**Volume per atom and density in crystals of two elements**

Listed here are 12 crystals of two elements with their volume per atom and density, as calculated with LAK in VASP. Of the quantities listed, only the mean atomic mass is not a calculated value, because it is given by the formula.

```
crystal   structure  volume per atom (Å³)  density (g/cm³)  mean atomic mass (u)
HfOs      CsCl type                 17.53            17.46                 184.4
HoBi      CsCl type                 31.96             9.71                 187.0
PbTe      rock salt                 37.78             7.36                 167.4
TaCo3    Cu3Au type                 12.59            11.80                  89.4
PdGe      CsCl type                 16.56             8.98                  89.5
GaN        wurtzite                 11.79             5.90                  41.9
LiSi          Fd-3m                 13.95             2.08                  17.5
GaP        wurtzite                 20.98             3.98                  50.3
ZrTi         P4/mmm                 21.59             5.35                  69.5
ZrO          P4/mmm                 15.69             5.67                  53.6
EuS       rock salt                 26.42             5.78                  92.0
LaH3          Fm-3m                 11.21             5.26                  35.5
```

I see a general tendency for the volume per atom to be larger in crystals whose mean atomic mass is higher. TaCo3 has a higher mean atomic mass than GaP (89.4 u against 50.3 u), yet its volume per atom is smaller: 12.59 Å³ against 20.98 Å³.

No crystal here exceeds the volume per atom of PbTe, which is 37.78 Å³, and none falls below that of LaH3, which is 11.21 Å³. With mean atomic masses of 184.4 u and 187.0 u, HfOs and HoBi are almost alike in this respect. Their volumes per atom, 17.53 Å³ and 31.96 Å³, are not.